Crystals of space group C2/m that contain tellurium compared by mean nearest-neighbour distance and density

The table below lists the mean nearest-neighbour distance and density of 8 crystals of space group C2/m that contain tellurium, as calculated with PBEsol in Quantum ESPRESSO. The mean atomic mass follows from the formula of each crystal and is not among the calculated results.

| crystal | mean nearest-neighbour distance (Å) | mean atomic mass (u) | density (g/cm³) |
|---|---|---|---|
| Sb4Te3Se3 | 2.886 | 110.68 | 6.370 |
| Pb3Te2Se | 3.109 | 159.30 | 8.371 |
| LiCuAgTe2 | 2.700 | 86.71 | 5.659 |
| Te | 3.140 | 127.60 | 6.823 |
| Pb4TeSeS2 | 3.004 | 137.44 | 8.107 |
| Sn3Te2Se | 3.034 | 115.05 | 6.506 |
| Ge3Te2Se | 2.850 | 92.01 | 6.306 |
| Pb2TeSe | 3.100 | 155.24 | 8.395 |

On the whole, the mean atomic mass is higher where the mean nearest-neighbour distance is larger, though the tendency is not without exceptions. An exception is Te: its mean nearest-neighbour distance is larger than that of Pb2TeSe (3.140 Å against 3.100 Å), yet its mean atomic mass is lower (127.60 u against 155.24 u). Along Ge3Te2Se 2.850 Å, Sn3Te2Se 3.034 Å, Pb3Te2Se 3.109 Å, where one element moves down its group while the rest stay the same, the mean nearest-neighbour distance increases step by step. The mean nearest-neighbour distance ranges from 2.700 Å for LiCuAgTe2 to 3.140 Å for Te.